The following data cover 15 point defects in crystals that contain indium. For each, the table gives the maximum shift of a host atom, defect formation energy and outward shift of the neighbours, calculated with LDA in GPAW 26.7.0.

\begin{tabular}{lrrrrr}
\hline
crystal & crystal structure & defect & max. shift of a host atom (Å) & defect formation energy (eV) & mean outward shift of neighbours (Å) \\
\hline
Al2GaInS6 & R3 & Al vacancy (site 2 of 2), cell of 29 atoms & 0.292 & 5.97 & 0.0 \\
GaInAs2 & P-4m2 & In-on-Ga antisite, cell of 32 atoms & 0.127 & 0.18 & 0.1 \\
AlGaInAs3 & Pmm2 & In vacancy (site 1 of 2), cell of 23 atoms & 0.373 & 3.32 & -0.3 \\
GaIn2As3 & I-4m2 & Ga vacancy, cell of 29 atoms & 0.295 & 3.25 & -0.3 \\
GaInTe2 & R-3m & Ga vacancy, cell of 27 atoms & 0.104 & 0.24 & 0.0 \\
AlGa3In2Sb6 & P3m1 & In vacancy (site 2 of 2), cell of 35 atoms & 0.515 & 1.65 & -0.5 \\
GaIn3As4 & P-43m & Ga-on-As antisite, cell of 32 atoms & 0.062 & 1.84 & 0.0 \\
In2AsP & P-4m2 & As vacancy, cell of 31 atoms & 0.477 & 2.47 & -0.4 \\
InAs & zinc blende & As vacancy, cell of 31 atoms & 0.329 & 2.68 & -0.3 \\
AlInAsP & Pmm2 & In vacancy, cell of 31 atoms & 0.532 & 3.80 & -0.3 \\
AlGa2InS6 & R3 & S vacancy (site 2 of 2), cell of 29 atoms & 1.016 & 2.46 & -0.1 \\
Ga3InAs4 & P-4m2 & Ga vacancy (site 2 of 2), cell of 31 atoms & 0.297 & 3.17 & -0.3 \\
Ga5In3As8 & Amm2 & In-on-As antisite (site 1 of 5), cell of 32 atoms & 0.155 & 1.99 & 0.1 \\
InP & zinc blende & P vacancy, cell of 31 atoms & 0.267 & 2.77 & -0.3 \\
Hf2InC & P6\_3/mmc & In vacancy, cell of 31 atoms & 0.026 & 3.04 & 0.0 \\
\hline
\end{tabular}

The maximum shift of a host atom ranges from 0.026 Å for the In vacancy in Hf2InC to 1.016 Å for the S vacancy in AlGa2InS6. Broadly, the outward shift of the neighbours moves against the maximum shift of a host atom: a larger maximum shift of a host atom mostly goes with a smaller outward shift of the neighbours. Compare the S vacancy in AlGa2InS6 with the In vacancy in AlGaInAs3: the maximum shift of a host atom of the S vacancy in AlGa2InS6 is larger (1.016 Å against 0.373 Å), while its outward shift of the neighbours is larger (-0.1 Å against -0.3 Å). This runs against the tendency. The 5 crystals that contain aluminium have a mean maximum shift of a host atom of 0.546 Å. For the others the mean is 0.214 Å. Although the maximum shift of a host atom of the Al vacancy in Al2GaInS6 (0.292 Å) is close to that of the Ga vacancy in Ga3InAs4 (0.297 Å), their outward shifts of the neighbours are well apart, at 0.0 Å and -0.3 Å. Defect energies in this table are for neutral defects, with atoms exchanged with the pure elements.